### Table: density and effective electron mass for crystals of 5 elements

The table below gives the density and effective electron mass of 10 crystals of 5 elements, all calculated with PBEsol in VASP.

| crystal | structure | density (g/cm³) | electron mass (mₑ) |
|---|---|---|---|
| ScAl4GaIn2O12 | P1 | 4.8 | 0.34 |
| Al3InSbAsP2 | Pm | 3.9 | 0.15 |
| Y2Sc4AlGaN8 | P1 | 5.1 | 0.28 |
| Li2GeSnN2O2 | Pc | 4.6 | 0.34 |
| Al2Ga3InAs4N2 | Cm | 5.2 | 0.07 |
| ScGa2InB4N8 | C2 | 5.4 | 0.51 |
| BaCaSn4Pb2O12 | P4/mmm | 7.7 | 0.23 |
| MgZn3Si2Ge2N8 | P1 | 5.1 | 0.27 |
| Na8Tl2Br2ClF7 | Pm | 4.3 | 0.73 |
| TiFePbBiO6 | Imm2 | 7.8 | 1.44 |

Of the crystals in the table, TiFePbBiO6 has the highest density, 7.8 g/cm³, and Al3InSbAsP2 the lowest density, 3.9 g/cm³. I see no clear link between the density and the effective electron mass here. The density of BaCaSn4Pb2O12 is 7.7 g/cm³, that of TiFePbBiO6 7.8 g/cm³, almost equal. Their effective electron masses differ clearly, 0.23 mₑ against 1.44 mₑ. Averaged over the 4 crystals that contain oxygen, the density is 6.2 g/cm³, against 4.8 g/cm³ for the rest.